Crystals that contain bromine: density and volume per atom

I calculated the density and volume per atom of 8 crystals that contain bromine with PBE in the unnamed plane-wave code, and the table below lists the results. Unlike the other columns, the mean atomic mass needs no calculation, since the formula fixes it.

```
crystal   structure  density (g/cm³)  mean atomic mass (u)  volume per atom (Å³)
LiBr           I4mm              3.4                    43                  20.9
RbBr         I4/mmm              3.2                    83                  42.8
BeBr2      P4_2/mnm              3.2                    56                  29.1
CdBr6         Im-3m              3.7                    85                  37.7
Na2BrF         R-3m              3.0                    36                  19.8
TaSBr        P4/mmm              7.6                    98                  21.2
CsPb2Br5     I4/mcm              5.3                   118                  37.2
HfSi3Br4      Pm-3m              4.9                    73                  24.7
```

Where the density is higher, the mean atomic mass tends to be higher too, with some exceptions. An exception I find is LiBr, whose density (3.4 g/cm³) is higher than that of RbBr (3.2 g/cm³) while its mean atomic mass (43 u) is lower than that of RbBr (83 u). RbBr has the heavier atoms of the two and is still less dense than LiBr. The reason is that its atoms take up more room: 42.8 Å³ per atom against 20.9 Å³. TaSBr has the highest density in the table, 7.6 g/cm³, and Na2BrF the lowest, 3.0 g/cm³.